For 11 crystals that contain magnesium, the density, mean nearest-neighbour distance and band gap below were calculated with PBE using VASP. The mean atomic mass is not calculated but follows from the formula.

```
crystal	density (g/cm³)	mean atomic mass (u)	mean nearest-neighbour distance (Å)	band gap (eV)
MgSiN2 (R-3m)	3.884	20.1	1.998	4.17
MgI2O6 (P2_1)	4.383	41.6	1.863	3.47
MgSe (NiAs type)	4.097	51.6	2.756	2.25
MgHgGeSe4 (I-4)	5.277	87.6	2.483	0.79
Mg6SbAs3 (Cm)	3.559	49.2	2.696	0.60
Mg3Bi2 (P-3m1)	5.709	98.2	2.992	0.00
Mg2Cu5 (I4/mmm)	6.187	52.3	2.604	0.00
LaMgAlAu (F-43m)	6.931	96.8	3.111	0.00
MgIn2SbP (P6_3mc)	5.015	81.3	2.786	0.00
MgHg5Se3S3 (P3m1)	6.677	113.4	2.605	0.00
MgTiTlAg (F-43m)	8.123	96.1	2.944	0.00
```

The density ranges from 3.559 g/cm³ for Mg6SbAs3 to 8.123 g/cm³ for MgTiTlAg. Mean atomic mass and density tend to rise together: a higher mean atomic mass mostly means a higher density. MgHgGeSe4 is an exception: its mean atomic mass is higher than that of Mg2Cu5 (87.6 u against 52.3 u), yet its density is lower (5.277 g/cm³ against 6.187 g/cm³). More room per atom makes MgHgGeSe4 the less dense crystal: 27.57 Å³, compared with 14.05 Å³ for Mg2Cu5. This more than offsets its heavier atoms. MgSe and Mg2Cu5 are close in mean atomic mass, at 51.6 u and 52.3 u, yet far apart in density, at 4.097 g/cm³ and 6.187 g/cm³. PBE usually gives band gaps below the measured values.